Data set on crystals of three elements: maximum zone-centre phonon frequency without LO shift, mean nearest-neighbour distance, density and minimum optical phonon frequency

This section reports the maximum zone-centre phonon frequency without LO shift, mean nearest-neighbour distance, density and minimum optical phonon frequency of 13 crystals of three elements. The values were calculated with SevenNet 0.13.0, using SevenNet-0+D3(BJ).

| crystal | max. phonon at Γ, no LO shift (cm⁻¹) | mean nearest-neighbour distance (Å) | density (g/cm³) | min. optical phonon at Γ (cm⁻¹) |
|---|---|---|---|---|
| ZrHfI8 (P2) | 168.8 | 2.7857 | 5.6 | 26.0 |
| In2TeSe (P-3m1) | 219.2 | 2.7588 | 5.6 | 11.8 |
| In3Se2S (Cm) | 268.5 | 2.5944 | 5.2 | 28.6 |
| Ga3InSe4 (P3m1) | 274.7 | 2.5106 | 5.1 | 18.4 |
| RbNaF2 (R-3m) | 279.9 | 2.5044 | 3.6 | 104.4 |
| GaInS2 (P6_3mc) | 318.5 | 2.4397 | 4.3 | 17.4 |
| WMoSe4 (P-6m2) | 342.6 | 2.5353 | 8.2 | 16.7 |
| ZrRuN2 (R-3m) | 381.4 | 2.2032 | 8.6 | -167.9 |
| SiPbAs2 (R3m) | 387.9 | 2.4529 | 6.0 | 14.2 |
| MoSeS (P-6m2) | 436.1 | 2.4699 | 6.2 | 20.2 |
| Mo2TeS3 (Imm2) | 461.1 | 2.4509 | 5.9 | 13.0 |
| MgSn5O6 (P4mm) | 590.2 | 2.1774 | 5.7 | 10.5 |
| RbBF4 (Cmcm) | 1010.0 | 1.6521 | 2.6 | 15.5 |

The mean nearest-neighbour distances roughly run against the maximum zone-centre phonon frequencies without LO shift, with the smaller mean nearest-neighbour distances found mostly among the crystals of higher maximum zone-centre phonon frequency without LO shift. A counterexample is MoSeS, whose maximum zone-centre phonon frequency without LO shift (436.1 cm⁻¹) is higher than that of GaInS2 (318.5 cm⁻¹) but whose mean nearest-neighbour distance (2.4699 Å) is larger than the value for GaInS2 (2.4397 Å). The smallest mean nearest-neighbour distance was calculated for RbBF4, 1.6521 Å, whereas ZrHfI8 reaches the largest mean nearest-neighbour distance in the set, 2.7857 Å.

It should be noted that the negative values in the phonon table represent imaginary frequencies. These indicate that the structure, as given, is not stable.